# Results for sheets that contain selenium: mean nearest-neighbour distance, electron affinity and effective electron mass

The table below contains 11 sheets that contain selenium, together with their mean nearest-neighbour distance, electron affinity and effective electron mass as calculated in the unnamed plane-wave code with r2SCAN+D3(BJ).

```
crystal             form  mean nearest-neighbour distance (Å)  electron affinity (eV)  electron mass (mₑ)
BiSbTeSe2       2 layers                                2.931                   4.697               0.111
In2SeS          2 layers                                2.583                   4.367               0.206
In2Se3      single layer                                2.595                   4.005               0.219
Al2Se5      single layer                                2.410                   3.880               0.321
Ga2SeS      single layer                                2.362                   3.619               0.327
Sn2SeS3         2 layers                                2.596                   5.212               0.372
Zr2HfSe6        4 layers                                2.673                   5.176               0.415
WMoSe2S2        2 layers                                2.444                   4.098               0.420
MoTeSe          2 layers                                2.598                   3.914               0.584
AsSe2       single layer                                2.370                   3.443               0.815
Nb2SeS3Br4  single layer                                2.427                   4.159               0.877
```

- The electron affinity is largest for Sn2SeS3, at 5.212 eV, and smallest for AsSe2, at 3.443 eV.
- Crystals with a larger electron affinity tend to have a larger mean nearest-neighbour distance as well.
- An exception is found in In2SeS and MoTeSe: although the electron affinity of In2SeS is larger (4.367 eV against 3.914 eV), its mean nearest-neighbour distance is smaller than that of MoTeSe (2.583 Å against 2.598 Å).